# The linear thermal expansion coefficient at 300 K, Young's modulus and density of elemental crystals from calculation

The table lists the calculated linear thermal expansion coefficient at 300 K, Young's modulus and density of 10 elemental crystals, obtained with LDA in VASP.

```
crystal  structure  linear thermal expansion at 300 K (×10⁻⁶/K)  Young's modulus (GPa)  density (g/cm³)
Y              hcp                                         6.38                  64.27             4.94
Y              fcc                                         9.41                  68.03             5.03
Mn             fcc                                         8.69                 385.08             9.04
Cu             fcc                                        13.23                 170.07             9.63
Ag             fcc                                        15.00                 104.78            11.17
Tc             fcc                                         7.75                 396.90            11.73
Pb             fcc                                        22.01                  37.19            11.78
Pb             hcp                                        24.58                  38.55            11.80
Ru             hcp                                         5.53                 552.28            12.79
Rh             fcc                                         7.26                 466.04            12.89
```

- The linear thermal expansion coefficient at 300 K ranges from 5.53 ×10⁻⁶/K for Ru to 24.58 ×10⁻⁶/K for Pb (hcp).
- Crystals with a higher Young's modulus tend to have a smaller linear thermal expansion coefficient at 300 K.
- One exception is Mn, whose Young's modulus (385.08 GPa) is higher than that of Y (hcp) (64.27 GPa) while its linear thermal expansion coefficient at 300 K (8.69 ×10⁻⁶/K) is larger than that of Y (hcp) (6.38 ×10⁻⁶/K).

LDA tends to give slightly smaller volumes than measured, and correspondingly slightly high densities.